This table covers 12 crystals of space group Pm-3m. The columns give density of states near the Fermi level, mean nearest-neighbour distance and density, calculated with rev-vdW-DF2 using CP2K 2026.2.

```
crystal	DOS within 0.2 eV of the Fermi level (states/eV per atom)	mean nearest-neighbour distance (Å)	density (g/cm³)
Bi	0.58	3.30	9.66
Sb	0.54	3.14	6.50
La3TlC	0.66	2.84	7.29
La3InN	0.48	2.79	6.64
Y3PbC	0.46	2.65	6.85
Lu3TlC	0.11	2.57	11.57
Sc3PbC	0.52	2.46	6.27
Zr4C3N	0.21	2.34	6.70
Hf4CN3	0.27	2.27	13.62
Ti4C3N	0.23	2.15	5.04
NbO	0.38	2.11	7.22
InNi3N	0.42	2.09	8.77
```

The density of states near the Fermi level ranges from 0.11 states/eV per atom for Lu3TlC to 0.66 states/eV per atom for La3TlC. As a tendency, a larger mean nearest-neighbour distance goes with a higher density of states near the Fermi level. Lu3TlC and InNi3N go against the tendency. The mean nearest-neighbour distance is larger for Lu3TlC, at 2.57 Å against 2.09 Å. Its density of states near the Fermi level is still lower, at 0.11 states/eV per atom against 0.42 states/eV per atom.